# Results for crystals of space group P3m1: volume per atom and minimum direct gap

For 15 crystals of space group P3m1, I calculated the volume per atom and minimum direct gap with PBE in the unnamed code, and the results are in the table below. Unlike the other columns, the mean atomic mass is simply worked out from the formula.

| crystal | volume per atom (Å³) | minimum direct gap (eV) | mean atomic mass (u) |
|---|---|---|---|
| CsAu3SbCl | 35.80 | 0.891 | 146.8 |
| MgCdTe2 | 35.37 | 1.248 | 98.0 |
| CsAu3AsCl | 33.29 | 0.806 | 139.0 |
| CsAu3PCl | 32.84 | 0.752 | 131.7 |
| MgZn2Te3 | 31.12 | 1.220 | 89.6 |
| CdHgS2 | 26.46 | 0.191 | 94.3 |
| LiYTeSe | 26.16 | 1.866 | 75.6 |
| Zn3SeS2 | 21.27 | 1.346 | 56.5 |
| Li2ClF | 15.55 | 5.235 | 17.1 |
| LaY2ScO6 | 13.84 | 3.866 | 45.8 |
| Mg3CdO4 | 13.31 | 1.254 | 31.2 |
| Sc3Ga5N8 | 12.83 | 1.927 | 37.2 |
| LiGaInCuO4 | 12.67 | 0.704 | 39.9 |
| ScAl3Ga2N6 | 11.65 | 2.864 | 29.1 |
| Sc2Al3BN6 | 11.20 | 2.488 | 22.1 |

There is a tendency for a larger minimum direct gap to come with a lower mean atomic mass. Against this, MgCdTe2 has a larger minimum direct gap than LiGaInCuO4 (1.248 eV against 0.704 eV), while its mean atomic mass is higher: 98.0 u against 39.9 u.